For 7 nitrogen-doped crystals that contain arsenic we calculated the distance to the site's neighbours, change in volume per atom and substitution energy with PBE in VASP, and the results are in the table below.

\begin{tabular}{lrrrrr}
\hline
crystal & crystal structure & defect & mean distance to neighbours (Å) & change in volume (\%) & substitution energy (eV) \\
\hline
InAs & zinc blende & N-doped, cell of 32 atoms & 2.2708 & -3.688 & 1.538 \\
Cd2As2O7 & C2/m & N-doped, cell of 33 atoms & 1.7808 & 0.272 & 4.375 \\
AlGa2AsP2 & Imm2 & N-doped, cell of 30 atoms & 2.0420 & -3.937 & 0.472 \\
NiAsSe & P2\_13 & N-doped, cell of 24 atoms & 2.1862 & -3.397 & 2.698 \\
AlGa2InAs4 & R3m & N-doped, cell of 32 atoms & 2.1384 & -3.584 & 1.749 \\
Ga3Sb2As & P3m1 & N-doped, cell of 24 atoms & 2.1346 & -4.519 & 2.013 \\
BaTi2As2O & P4/mmm & N-doped, cell of 24 atoms & 2.0015 & -0.284 & 2.273 \\
\hline
\end{tabular}

The highest substitution energy in the table belongs to N-doped Cd2As2O7 (4.375 eV), the lowest substitution energy to N-doped AlGa2AsP2 (0.472 eV). On the whole, the substitution energy and the change in volume per atom go up together: a higher substitution energy tends to come with a larger change in volume per atom.

N-doped Ga3Sb2As and N-doped InAs do not follow this. The substitution energy of N-doped Ga3Sb2As is higher (2.013 eV versus 1.538 eV), but its change in volume per atom of -4.519 % is smaller than the -3.688 % of N-doped InAs. The mean substitution energy is 1.411 eV for the 3 crystals that contain gallium and 2.721 eV for all other crystals in the table. For the defect energies, atoms are exchanged with the pure elements, and the defects carry no charge.